For 6 crystals of space group R3m, the density, formation energy, Young's modulus and band gap given below were calculated with rVV10 using VASP.

```
crystal	density (g/cm³)	formation energy (eV/atom)	Young's modulus (GPa)	band gap (eV)
MoSe2	6.6	-0.5850	76	0.8
WTe2	9.0	0.0395	62	0.8
MoTe2	7.3	-0.1686	61	0.7
Ge4SeS3	4.3	-0.3674	59	0.5
Ge4Se3S	4.8	-0.3071	55	0.4
GeTe	5.6	-0.1255	53	0.6
```

On the whole, the band gap increases with the Young's modulus, though the trend admits exceptions. Ge4SeS3 has a higher Young's modulus than GeTe (59 GPa against 53 GPa), yet its band gap is smaller, at 0.5 eV against 0.6 eV.

Of all entries, the highest Young's modulus belongs to MoSe2 (76 GPa) and the lowest Young's modulus to GeTe (53 GPa). Averaged over the 3 crystals that contain germanium, the Young's modulus is 56 GPa, compared with 66 GPa for the remaining entries.